For 10 crystals of three elements, the degree of spin polarisation near the Fermi level and Fermi velocity were calculated with PBEsol in GPAW 26.7.0. The results follow.

\begin{tabular}{lrr}
\hline
crystal & degree of spin polarisation (\%) & mean Fermi velocity (×10⁵ m/s) \\
\hline
TiCrN2 (P4/mmm) & 3.0 & 4.95 \\
MnFeMo2 (P4/mmm) & 18.3 & 2.53 \\
InCoCu2 (P4mm) & 28.3 & 3.27 \\
TaCrC2 (R-3m) & 32.0 & 3.52 \\
CoNiPt2 (Pmmm) & 49.0 & 3.19 \\
GaFe2Ir (Heusler) & 49.8 & 2.80 \\
LiFePt2 (P4/mmm) & 53.9 & 3.61 \\
FeNi2Pt (Pmmm) & 54.6 & 2.71 \\
VCd2Ge (P4/mmm) & 57.0 & 3.17 \\
CrAgTe2 (P-3m1) & 60.6 & 4.21 \\
\hline
\end{tabular}

The highest degree of spin polarisation near the Fermi level in the table belongs to CrAgTe2 (60.6 %), the lowest to TiCrN2 (3.0 %). Within this set, the Fermi velocity does not follow the degree of spin polarisation near the Fermi level in any recognizable way. Dividing the table by whether the crystals contain platinum gives 3 crystals with a mean degree of spin polarisation near the Fermi level of 52.5 % and a remainder with a mean of 35.6 %.